### Calculated change in volume per atom and distance to the site's neighbours for point defects in crystals that contain selenium

What follows is a table of change in volume per atom and distance to the site's neighbours for 16 point defects in crystals that contain selenium, all of it calculated with LDA in SIESTA.

```
crystal     crystal structure                      defect  change in volume (%)  mean distance to neighbours (Å)
TiSnSe2S2                P3m1                       25% P                  -1.7                            2.654
Se                     P3_221                    1.85% Te                   0.7                            2.683
ScNbSe2S2                P3m1                      25% Cl                   1.0                            2.607
Pb5Se2S3                 R-3m                      20% Ag                  -7.8                            2.698
NaInSe2                  R-3m                      25% Ti                  -2.4                            2.614
Mo4Se5S3                 P3m1                     11.1% P                  -0.7                            2.432
InSe                      R3m                    7.14% Ir                  -4.4                            2.608
Zn3HgSe2S2               Amm2                      25% Sb                   4.6                            2.557
W4Se5S3                    Pm                      25% Ta                   1.1                            2.492
W2SeS3                   P3m1                     8.33% P                  -0.5                            2.393
Cd2SeS                   P3m1                      25% As                   1.1                            2.597
GaIn7Se8                   Pm                     12.5% P                  -0.8                            2.482
Sn3Te2Se                P-3m1  Sb-doped, cell of 24 atoms                   0.4                            3.018
MoSe2                P6_3/mmc                    12.5% Au                   1.8                            2.673
WSeO                    P-6m2                    12.5% Nb                  -0.2                            2.144
SnPb3Se4                Pm-3m                      25% Cl                   0.7                            3.035
```

The distances to the site's neighbours range from 2.144 Å for WSeO with 12.5% Nb up to 3.035 Å for SnPb3Se4 with 25% Cl. In this table I find no clear connection between the change in volume per atom and the distance to the site's neighbours. The 3 crystals that contain tin have a mean distance to the site's neighbours of 2.902 Å, the others one of 2.537 Å.